## Results for crystals that contain lead: quasiparticle mass enhancement and maximum lasting d-shell moment

For 20 crystals that contain lead, the quasiparticle mass enhancement and maximum lasting d-shell moment were calculated in w2dynamics with PBEsol+DMFT, and the table collects the results. All structures had first been relaxed with r2SCAN. The DMFT results are for the paramagnetic state at 600 K.

```
crystal           structure  mass enhancement  max. lasting moment of a d shell (μB)
Fe2Sn3Pb               Fmm2             4.667                                   1.72
FeGePb                 Ima2             4.636                                   1.78
FeGePb               P4/mbm             4.194                                   1.69
FeGePb                 Pbcm             4.046                                   1.63
Mo3PbO8                Immm             2.225                                   0.84
VPb2O4               I4/mmm             2.112                                   0.71
RuPbO3             P6_3/mmc             2.008                                   1.30
CoPb2                I4/mcm             1.698                                   0.46
Co2Sn3Pb               Fmm2             1.411                                   0.22
TiTaPb2O6            P4/mmm             1.355                                   0.27
CuPb2O3                Immm             1.234                                   0.07
NbPbO3     cubic perovskite             1.199                                   0.20
Ti2Pb2O5             P4/mmm             1.199                                   0.11
RuPb2                P4/mmm             1.198                                   0.23
InRuPb                 Imma             1.155                                   0.14
In3Ru2Pb               Fmmm             1.125                                   0.11
RhPb              NiAs type             1.087                                   0.04
NbPb2O4              I4/mmm             1.079                                   0.16
TiPbS3     cubic perovskite             1.050                                   0.03
PdPb              NiAs type             1.016                                   0.02
```

Crystals with a larger maximum lasting d-shell moment mostly had a larger quasiparticle mass enhancement as well. NbPb2O4 and CuPb2O3 went against this. NbPb2O4 had the larger maximum lasting d-shell moment, 0.16 μB against 0.07 μB, but its quasiparticle mass enhancement, 1.079, was smaller than the 1.234 of CuPb2O3. At the top of the range in maximum lasting d-shell moment stood FeGePb (Ima2) with 1.78 μB, and at the bottom PdPb with 0.02 μB. For the crystals that contain iron, 4 in all, the mean maximum lasting d-shell moment came to 1.71 μB. The others averaged 0.31 μB.